**Crystals that contain gallium: minimum direct gaps**

This table holds calculated values of the minimum direct gaps for 8 crystals that contain gallium, obtained with revPBE+D3 in GPAW. For the structures, we rely on a prior relaxation with PBEsol. The column for mean atomic mass comes from the formula alone and not from the calculations.

```json
[
  {"crystal": "Al2GaSb3", "structure": "Imm2", "minimum direct gap (eV)": 1.06, "mean atomic mass (u)": 81.49},
  {"crystal": "Ga5InAs6", "structure": "Pmm2", "minimum direct gap (eV)": 0.34, "mean atomic mass (u)": 76.08},
  {"crystal": "AlGa5As6", "structure": "Pmm2", "minimum direct gap (eV)": 0.84, "mean atomic mass (u)": 68.76},
  {"crystal": "Ga6As5P", "structure": "P3m1", "minimum direct gap (eV)": 0.79, "mean atomic mass (u)": 68.66},
  {"crystal": "Ga5BAs6", "structure": "Pmm2", "minimum direct gap (eV)": 0.63, "mean atomic mass (u)": 67.41},
  {"crystal": "Ga2AsP", "structure": "Cm", "minimum direct gap (eV)": 1.13, "mean atomic mass (u)": 61.34},
  {"crystal": "Ga2AsP", "structure": "Pmn2_1", "minimum direct gap (eV)": 1.24, "mean atomic mass (u)": 61.34},
  {"crystal": "AlGa2As2P", "structure": "I-4m2", "minimum direct gap (eV)": 1.47, "mean atomic mass (u)": 57.87}
]
```

The minimum direct gap ranges from 0.34 eV for Ga5InAs6 to 1.47 eV for AlGa2As2P. On the whole, the minimum direct gap falls as the mean atomic mass rises, with some exceptions.

Compared with Ga5BAs6, Al2GaSb3 has a higher mean atomic mass, 81.49 u against 67.41 u, but a minimum direct gap that is larger, 1.06 eV against 0.63 eV. Averaged over the 4 crystals that contain phosphorus, the minimum direct gap is 1.16 eV, compared with 0.72 eV for the rest.